## Worked example: maximum shift of a host atom and defect formation energy of oxygen interstitials

Using SevenNet-0 as implemented in SevenNet 0.13.0, the maximum shift of a host atom and defect formation energy were calculated for 10 oxygen interstitials. The results are shown below.

| crystal | crystal structure | defect | max. shift of a host atom (Å) | defect formation energy (eV) |
|---|---|---|---|---|
| Al2GaInO6 | R3 | O interstitial, cell of 41 atoms | 0.75 | 2.28 |
| AlN | wurtzite | O interstitial, cell of 37 atoms | 0.52 | 1.45 |
| ScGaN2 | P3m1 | O interstitial, cell of 37 atoms | 0.56 | -0.26 |
| Si3Ge3N8 | R3 | O interstitial, cell of 29 atoms | 0.50 | 1.21 |
| ZrTi3O8 | Cm | O interstitial, cell of 49 atoms | 0.73 | 1.16 |
| NbRu3 | Cu3Au type | O interstitial, cell of 33 atoms | 0.23 | 0.83 |
| RuO2 | P4_2/mnm | O interstitial, cell of 25 atoms | 0.72 | 1.80 |
| SiGe5N8 | I-4 | O interstitial, cell of 29 atoms | 0.52 | 1.31 |
| Rh2O3 | R-3c | O interstitial, cell of 41 atoms | 0.68 | 3.13 |
| TiNbPb2O6 | P4/mmm | O interstitial, cell of 31 atoms | 1.08 | -2.04 |

The defect formation energy ranges from -2.04 eV for the O interstitial in TiNbPb2O6 up to 3.13 eV for the O interstitial in Rh2O3. In this table, the defect formation energy and the maximum shift of a host atom show no clear relation.

The defect energies assume that atoms are exchanged with the pure elements, and the defects carry no charge.